# Films that contain phosphorus: surface energy and ionisation energy

This update covers 10 films that contain phosphorus, with the surface energy and ionisation energy of each calculated with LDA in CP2K 2026.2.

| crystal | crystal structure | film | surface energy (J/m²) | ionisation energy (eV) |
|---|---|---|---|---|
| YPO4(110) | I4_1/amd | 12.2 Å | 1.210 | 7.70 |
| BP(110) | zinc blende | 9.6 Å | 2.409 | 5.70 |
| GaP(110) | zinc blende | 9.7 Å | 1.015 | 5.42 |
| GaTlAsP(11-20) | R3m | 4.1 Å | 0.542 | 5.30 |
| Al2GaAs2P(010) | Imm2 | 17.8 Å | 0.962 | 5.28 |
| B2PN(11-20) | R3m | 7.2 Å | 0.980 | 5.17 |
| Ga2In3As2P3(010) | Imm2 | 6.1 Å | 0.825 | 5.06 |
| Ga3As2P(010) | Imm2 | 11.8 Å | 0.815 | 5.02 |
| In3SbAsP(100) | Imm2 | 4.3 Å | 0.525 | 4.90 |
| AlIn2SbP2(010) | Imm2 | 4.3 Å | 0.622 | 4.71 |

None of the other crystals reaches the surface energy of BP(110), which is 2.409 J/m², and none goes below that of In3SbAsP(100), which is 0.525 J/m². As a rough rule here, the higher the ionisation energy, the higher the surface energy.

A case that breaks the pattern is GaTlAsP(11-20) next to Ga2In3As2P3(010). Its ionisation energy is higher, 5.30 eV compared with 5.06 eV, and still its surface energy is lower, 0.542 J/m² compared with 0.825 J/m². The 5 crystals that contain arsenic have a mean surface energy of 0.734 J/m², compared with 1.247 J/m² for the rest.